Below are PBEsol values of mean nearest-neighbour distance and Fermi velocity for 6 crystals with the Heusler structure that contain tungsten, obtained with CP2K 2026.2. Mean atomic masses are taken from the formulas rather than computed.

<table>
<tr><th>crystal</th><th>mean nearest-neighbour distance (Å)</th><th>mean Fermi velocity (×10⁵ m/s)</th><th>mean atomic mass (u)</th></tr>
<tr><td>AlFe2W</td><td>2.509</td><td>1.934</td><td>80.6</td></tr>
<tr><td>LiRu2W</td><td>2.592</td><td>4.003</td><td>98.2</td></tr>
<tr><td>AlRu2W</td><td>2.630</td><td>2.577</td><td>103.2</td></tr>
<tr><td>TiTaW2</td><td>2.753</td><td>5.477</td><td>149.1</td></tr>
<tr><td>TaNbW2</td><td>2.779</td><td>7.056</td><td>160.4</td></tr>
<tr><td>TaW2Mo</td><td>2.751</td><td>7.864</td><td>161.1</td></tr>
</table>

TaNbW2 has the largest mean nearest-neighbour distance (2.779 Å), AlFe2W the smallest (2.509 Å). Where the mean atomic mass is higher, the mean nearest-neighbour distance is usually larger too. The trend does not hold for TaW2Mo and TiTaW2: with a higher mean atomic mass (161.1 u against 149.1 u), TaW2Mo has a smaller mean nearest-neighbour distance (2.751 Å against 2.753 Å).